Below are the density and mean nearest-neighbour distance of 11 crystals that contain mercury. They come from LDA calculations in Quantum ESPRESSO. The mean atomic mass is not a calculated result. It follows from the formula.

| crystal | density (g/cm³) | mean nearest-neighbour distance (Å) | mean atomic mass (u) |
|---|---|---|---|
| CuHg3 (Cu3Au type) | 15.1 | 2.9576 | 166.3 |
| Hg2O (Pn-3m) | 10.7 | 2.1887 | 139.1 |
| HgTe (NiAs type) | 10.2 | 2.9947 | 164.1 |
| HgSb (Pbca) | 9.6 | 2.7400 | 161.2 |
| HgPbS2 (R-3m) | 8.9 | 2.7720 | 118.0 |
| HgH2 (rutile) | 8.3 | 1.6733 | 67.5 |
| Hg3Te2Se (I-4m2) | 8.2 | 2.7214 | 156.0 |
| Hg2SeS (P3m1) | 8.1 | 2.5480 | 128.1 |
| Li4HgRh2Si (R3m) | 7.4 | 2.4424 | 57.8 |
| HgPbTeSe (P3m1) | 7.4 | 2.7762 | 153.6 |
| Al2HgS4 (I-4) | 4.3 | 2.2868 | 54.7 |

The mean atomic mass largely follows the mean nearest-neighbour distance. Crystals with a larger mean nearest-neighbour distance mostly show a higher mean atomic mass. Compare HgPbS2 with Hg2O. The mean nearest-neighbour distance of HgPbS2 is larger, at 2.7720 Å against 2.1887 Å. But its mean atomic mass is lower, at 118.0 u against 139.1 u. HgTe has the largest mean nearest-neighbour distance, 2.9947 Å. HgH2 has the smallest mean nearest-neighbour distance, 1.6733 Å. LDA tends to underestimate volumes slightly. This makes the densities slightly too high.